### Computed band gaps of crystals of space group P2

We calculate the band gaps of 12 crystals of space group P2 with PBE, using Quantum ESPRESSO 7.5, and collect the results in the table below. A relaxation with PBEsol precedes these calculations and fixes the structures. We compute the mean atomic mass from the formula rather than from the simulations.

| crystal | band gap (eV) | mean atomic mass (u) |
|---|---|---|
| WMoSi4 | 0.00 | 65.4 |
| Hf2TiTaO8 | 0.00 | 59.5 |
| HfNbV2O8 | 0.00 | 41.8 |
| Li6BiAsO8 | 2.04 | 28.3 |
| SnSiO4 | 2.76 | 35.1 |
| Li6NbAsO8 | 3.25 | 21.1 |
| Li6SbAsO8 | 3.37 | 22.9 |
| HfSiSnO6 | 3.55 | 46.8 |
| Si3SnO8 | 3.75 | 27.6 |
| LuTa2AlO8 | 3.79 | 57.7 |
| LaLuTa2O8 | 4.03 | 67.0 |
| LuYTa2O8 | 4.10 | 62.8 |

- The band gap barely separates Si3SnO8 (3.75 eV) from LuTa2AlO8 (3.79 eV), while the mean atomic mass does: 27.6 u against 57.7 u.
- The mean atomic mass does not follow the band gap in any clear way across these crystals.
- Grouping the 3 crystals that contain lutetium gives a mean band gap of 3.97 eV. Outside this group the mean is 2.08 eV.